Using MACE, MACE-MPA-0 calculations were carried out for 12 crystals of space group Imma. The table holds their calculated mean nearest-neighbour distances. Mean atomic masses were taken from the chemical formulas, not from the calculations.

<table>
<tr><th>crystal</th><th>mean nearest-neighbour distance (Å)</th><th>mean atomic mass (u)</th></tr>
<tr><td>InTl</td><td>3.456</td><td>159.60</td></tr>
<tr><td>LuGaPb</td><td>2.918</td><td>150.63</td></tr>
<tr><td>YNiCu</td><td>2.721</td><td>70.38</td></tr>
<tr><td>TiNbCoRu</td><td>2.673</td><td>75.19</td></tr>
<tr><td>InCu</td><td>2.645</td><td>89.18</td></tr>
<tr><td>MnFeNi5Pt</td><td>2.509</td><td>74.92</td></tr>
<tr><td>BaPbO3</td><td>2.304</td><td>78.51</td></tr>
<tr><td>ZrNbN2</td><td>2.260</td><td>53.04</td></tr>
<tr><td>La2ZrHfO7</td><td>2.171</td><td>59.96</td></tr>
<tr><td>ScAl2InN4</td><td>2.131</td><td>33.72</td></tr>
<tr><td>ScAlN2</td><td>2.126</td><td>24.99</td></tr>
<tr><td>FePdB2</td><td>2.021</td><td>45.97</td></tr>
</table>

Crystals with a larger mean nearest-neighbour distance mostly had a higher mean atomic mass as well. An exception appeared between YNiCu and BaPbO3. The mean nearest-neighbour distance was 2.721 Å for YNiCu and 2.304 Å for BaPbO3, but the mean atomic mass was 70.38 u and 78.51 u, so the mean atomic mass of YNiCu was lower. InTl had the largest mean nearest-neighbour distance, at 3.456 Å, and FePdB2 the smallest, at 2.021 Å.